### The Fermi velocity and density of states near the Fermi level of crystals of space group Pmm2

For this part of the work we calculated the Fermi velocity and density of states near the Fermi level of 7 crystals of space group Pmm2, using PBEsol as implemented in GPAW, and the results are collected in the table below. Structural relaxation had already been carried out with PBE before these values were calculated.

```
crystal,mean Fermi velocity (×10⁵ m/s),DOS within 0.2 eV of the Fermi level (states/eV per atom)
Zn3Cd,11.0,0.269
Zn3In,11.3,0.341
NiIrW2,4.2,0.684
TiNbCo2,2.5,0.952
TiTaCo2,2.6,0.971
MgHf2Nb,2.2,1.034
YHfNbAl,2.7,1.235
```

As the density of states near the Fermi level becomes higher, the Fermi velocity generally becomes lower, though a few crystals may depart from this pattern. Against this trend, YHfNbAl combines a higher density of states near the Fermi level than TiNbCo2 (1.235 states/eV per atom versus 0.952 states/eV per atom) with a Fermi velocity that is higher (2.7 ×10⁵ m/s versus 2.5 ×10⁵ m/s). The density of states near the Fermi level ranges from 0.269 states/eV per atom for Zn3Cd up to 1.235 states/eV per atom for YHfNbAl.